Table of volume per atom and density for crystals of three elements

Using VASP and PBE, we calculated the volume per atom and density for 19 crystals of three elements, and the table shows the results. The mean atomic mass is simply worked out from the formula, not calculated like the other properties.

```
crystal            mean atomic mass (u)  volume per atom (Å³)  density (g/cm³)
MgAgP (Pnma)                      54.38                 17.72            5.096
HfSiC2 (R3m)                      57.65                 13.28            7.211
TlCdAg2 (Pmm2)                   133.13                 21.42           10.320
Ga2In5Sb7 (R3m)                  111.85                 34.67            5.356
Ta3NbSe10 (P4mm)                 101.82                 40.04            4.222
NaInO (P4/mmm)                    51.27                 17.52            4.858
TaNbP2 (Pmma)                     83.95                 16.19            8.612
Cd3Te2Se (P6_3mc)                111.90                 34.07            5.454
Fe6NiCu (P4/mmm)                  57.16                 11.71            8.107
SrTi2Si2 (P-3m1)                  47.90                 24.03            3.310
NbW3O8 (P2/m)                     64.37                 11.48            9.309
ScCoRh (Imma)                     68.93                 15.00            7.629
ZnPb2Se3 (P-3m1)                 119.45                 26.19            7.574
Nb6AuIr (Pm-3)                   118.33                 17.50           11.228
Lu2Fe3Si5 (Ibam)                  65.79                 14.38            7.599
Eu2SeS (R-3m)                    103.74                 26.55            6.489
Ga3Sb2N (P3m1)                    77.78                 23.78            5.431
TaNb2N3 (Amm2)                    68.13                 10.94           10.344
Hf3Ti2N5 (R-3m)                   70.12                 10.90           10.683
```

Of all the crystals here, Ta3NbSe10 has the largest volume per atom (40.04 Å³) and Hf3Ti2N5 the smallest (10.90 Å³). Crystals with a higher density tend to have a smaller volume per atom, though not in every case. Not every crystal fits. TlCdAg2 has a density of 10.320 g/cm³ and HfSiC2 one of 7.211 g/cm³, so the density of TlCdAg2 is higher. Yet the volume per atom of TlCdAg2 is larger: 21.42 Å³ against 13.28 Å³. The larger volume per atom of TlCdAg2 would, on its own, make it lighter for its size than HfSiC2. What turns this around is the mean atomic mass, 133.13 u for TlCdAg2 and 57.65 u for HfSiC2. Density is that mass divided by the volume per atom, so TlCdAg2 ends up the denser of the two. ZnPb2Se3 and Lu2Fe3Si5 have nearly the same density, 7.574 g/cm³ and 7.599 g/cm³, but clearly different volumes per atom: 26.19 Å³ against 14.38 Å³. On average, the volume per atom is 31.71 Å³ for the 4 crystals that contain selenium and 17.37 Å³ for the others.